### Computed values of distance to the site's neighbours, density of states near the Fermi level and change in volume per atom in point defects in crystals that contain germanium

The unnamed code was used with PBE to calculate distance to the site's neighbours, density of states near the Fermi level and change in volume per atom. The calculations cover 9 point defects in crystals that contain germanium. The table below gives the results.

| crystal | crystal structure | defect | mean distance to neighbours (Å) | DOS within 0.4 eV of the Fermi level (states/eV per atom) | change in volume (%) |
|---|---|---|---|---|---|
| GeSn2C | Cm | B-doped, cell of 36 atoms | 1.5619 | 0.16 | −3.97 |
| Ta2SiGe | Imm2 | Ga-doped, cell of 32 atoms | 2.8850 | 0.40 | 0.15 |
| Ni8Si3Ge5 | Pm | Bi-doped, cell of 32 atoms | 2.6025 | 0.35 | 3.08 |
| Si4Ge2SnC3 | R3m | Sb-doped, cell of 40 atoms | 2.4998 | 0.16 | 1.12 |
| Sc5Ta5Ge6 | Pm | 16.7% Bi | 2.9755 | 0.71 | 3.88 |
| Pt8Si5Ge3 | Pm | Sb-doped, cell of 32 atoms | 2.8210 | 0.31 | 1.84 |
| LaIrGe3 | I4mm | 6.67% Ga | 2.6318 | 0.33 | −0.02 |
| Si3GeSnC3 | P3m1 | Sb-doped, cell of 32 atoms | 2.6559 | 0.19 | 1.34 |
| TiVSiGe | Pmm2 | Ta-doped, cell of 32 atoms | 2.8126 | 0.68 | 0.49 |

Of all crystals in the table, Sc5Ta5Ge6 with 16.7% Bi has the largest distance to the site's neighbours, with 2.9755 Å. B-doped GeSn2C has the smallest, with 1.5619 Å. Sorting by distance to the site's neighbours gives a rough picture of the density of states near the Fermi level. Crystals with a larger distance to the site's neighbours mostly also have a higher density of states near the Fermi level. Compare Sb-doped Pt8Si5Ge3 with Bi-doped Ni8Si3Ge5. The distance to the site's neighbours is 2.8210 Å for Sb-doped Pt8Si5Ge3 and 2.6025 Å for Bi-doped Ni8Si3Ge5, so it is larger for Sb-doped Pt8Si5Ge3. The density of states near the Fermi level is 0.31 states/eV per atom for Sb-doped Pt8Si5Ge3 and 0.35 states/eV per atom for Bi-doped Ni8Si3Ge5, which is lower for Sb-doped Pt8Si5Ge3. Of the crystals in the table, 3 contain carbon. Their mean distance to the site's neighbours is 2.2392 Å. For the rest the mean is 2.7881 Å.